### Calculated maximum atomic spin moment, defect formation energy and maximum gap near the Fermi level for point defects in crystals that contain magnesium

In this section we look at 7 point defects in crystals that contain magnesium, whose maximum atomic spin moment, defect formation energy and maximum gap near the Fermi level were calculated with r2SCAN+D4 in the unnamed plane-wave code and are given in the table below.

| crystal | crystal structure | defect | max. spin moment of an atom (μB) | defect formation energy (eV) | max. gap near the Fermi level (eV) |
|---|---|---|---|---|---|
| MgZn3Cd2O6 | Cm | Cd vacancy (site 1 of 2), cell of 35 atoms | 0.37 | 5.412 | 1.006 |
| MgCd5S6 | P3m1 | Cd vacancy (site 3 of 5), cell of 47 atoms | 0.36 | 4.641 | 1.652 |
| MgZnCdO3 | P3m1 | Cd vacancy, cell of 23 atoms | 0.27 | 4.333 | 2.055 |
| MgCdS2 | P3m1 | Cd vacancy, cell of 35 atoms | 0.27 | 4.812 | 2.411 |
| MgZnO2 | R-3m | Zn vacancy, cell of 31 atoms | 0.29 | 5.527 | 3.213 |
| MgZnSiO4 | Imma | Zn vacancy, cell of 27 atoms | 0.20 | 5.468 | 3.488 |
| Mg3ZnO4 | Cmmm | Zn vacancy, cell of 31 atoms | 0.22 | 5.965 | 4.352 |

The table suggests that the defect formation energy generally follows the maximum gap near the Fermi level: crystals whose maximum gap near the Fermi level is larger mostly have a defect formation energy that is higher too. Looking closely, the Cd vacancy in MgZnCdO3 and the Cd vacancy in MgZn3Cd2O6 do not fit the pattern. The maximum gap near the Fermi level is 2.055 eV for the Cd vacancy in MgZnCdO3 and 1.006 eV for the Cd vacancy in MgZn3Cd2O6, while the defect formation energy is 4.333 eV for the Cd vacancy in MgZnCdO3 and 5.412 eV for the Cd vacancy in MgZn3Cd2O6, so the defect formation energy of the Cd vacancy in MgZnCdO3 is lower. Among the crystals, 4 contain cadmium. Their defect formation energy averages 4.800 eV, and that of the others averages 5.653 eV. All defects are taken to be neutral, and their energies are given for atoms exchanged with the pure elements.